Recorded below are the volume per atom and elastic constant C33 of 14 crystals of space group R3m. Every value was calculated with MACE-MPA-0+D3(BJ) using MACE 0.3.16.

| crystal | volume per atom (Å³) | C33 (GPa) |
|---|---|---|
| Al2Ga3As4P | 22.3 | 149.3 |
| Al3In2As3P2 | 23.7 | 137.0 |
| CuSiSbS | 21.3 | 133.7 |
| MgZn4S5 | 20.1 | 132.8 |
| MgZn3CdS5 | 21.1 | 125.5 |
| MgZn3CdSe5 | 24.6 | 100.1 |
| MgZn3CdTe5 | 30.8 | 83.2 |
| MnCdSe2 | 26.9 | 59.8 |
| CaMgPCl | 22.5 | 53.2 |
| In4SeS3 | 27.9 | 52.4 |
| BaYbPCl | 29.4 | 48.8 |
| Sb2Te2Se | 29.5 | 45.7 |
| ScSb3Te4Se2 | 29.0 | 43.6 |
| Zn2PbI6 | 33.7 | 25.4 |

On the whole, the volume per atom is smaller where the elastic constant C33 is higher. The tendency fails for Al2Ga3As4P relative to MgZn4S5: the elastic constant C33 is higher for Al2Ga3As4P (149.3 GPa, as against 132.8 GPa), whereas the volume per atom is larger (22.3 Å³, as against 20.1 Å³).

Each step down the group gives a lower value of elastic constant C33: MgZn3CdS5 125.5 GPa, MgZn3CdSe5 100.1 GPa, MgZn3CdTe5 83.2 GPa. Dividing the table by whether the crystals contain selenium gives a mean elastic constant C33 of 60.3 GPa for the 5 that do and 98.8 GPa for those that do not.